**Crystals that contain copper: minimum direct gaps**

The minimum direct gaps of 18 crystals that contain copper in this table come from PBEsol calculations in GPAW 26.7.0. The atomic mass column is taken from the chemical formula alone.

| crystal | structure | mean atomic mass (u) | minimum direct gap (eV) |
|---|---|---|---|
| Cu5Au3O4 | C2 | 81.05 | 0.2 |
| Li2CuAgS2 | P-6m2 | 41.57 | 0.2 |
| KCu3S2 | C2/m | 48.98 | 0.5 |
| Cs2CuAuO2 | C2/m | 93.06 | 1.2 |
| Rb2TiCu2S4 | P4_2/mcm | 52.68 | 1.8 |
| Li2CuSb | F-43m | 49.80 | 1.0 |
| ZrZnCu2Se3S | P1 | 69.08 | 1.2 |
| LuCuAsI | P3m1 | 110.08 | 1.1 |
| CuAgO | Cmcm | 62.47 | 1.0 |
| CuAg3S2 | Ibam | 75.21 | 1.3 |
| Sc2CuAgCl8 | P-4 | 45.41 | 2.3 |
| Ti2GaCuO6 | R3 | 32.50 | 1.0 |
| ScCuSe2 | R-3m | 66.61 | 1.4 |
| CuI | wurtzite | 95.22 | 1.2 |
| CuBr | zinc blende | 71.72 | 0.4 |
| AlCuAs2P2 | C2 | 50.39 | 1.1 |
| CuAgO | Cmme | 62.47 | 0.3 |
| AlCuSn2P4 | I-4 | 56.48 | 0.6 |

In this table the minimum direct gap and the mean atomic mass show no clear relation.